### Calculated transverse speed of sound, shear modulus and Poisson's ratio for crystals that contain sodium

What follows is a table of 9 crystals that contain sodium. The transverse speed of sound, shear modulus and Poisson's ratio in it were calculated at the SevenNet-l3i5 level with SevenNet 0.13.0.

| crystal | transverse speed of sound (km/s) | shear modulus (GPa) | Poisson's ratio |
|---|---|---|---|
| NaAuO (Cmme) | 0.959 | 6 | 0.43 |
| BaNa4SrCd2Sb4 (Pm) | 1.189 | 6 | 0.38 |
| NaAgSe (P4/nmm) | 1.459 | 10 | 0.37 |
| NaInS2 (Pna2_1) | 1.839 | 10 | 0.35 |
| NaCl (rock salt) | 2.562 | 14 | 0.26 |
| NaLiTaNbO6 (C2) | 2.083 | 21 | 0.35 |
| Na4LiF5 (R-3m) | 3.107 | 26 | 0.27 |
| NaInO (P4/mmm) | 2.621 | 35 | 0.14 |
| Na2AlGaO4 (C2/m) | 4.283 | 77 | 0.25 |

Looking down the columns, crystals with a higher Poisson's ratio usually show a lower transverse speed of sound. Compare Na4LiF5 with NaCl. Although Na4LiF5 has the higher Poisson's ratio, 0.27 against 0.26, its transverse speed of sound of 3.107 km/s is higher than that of NaCl, 2.562 km/s.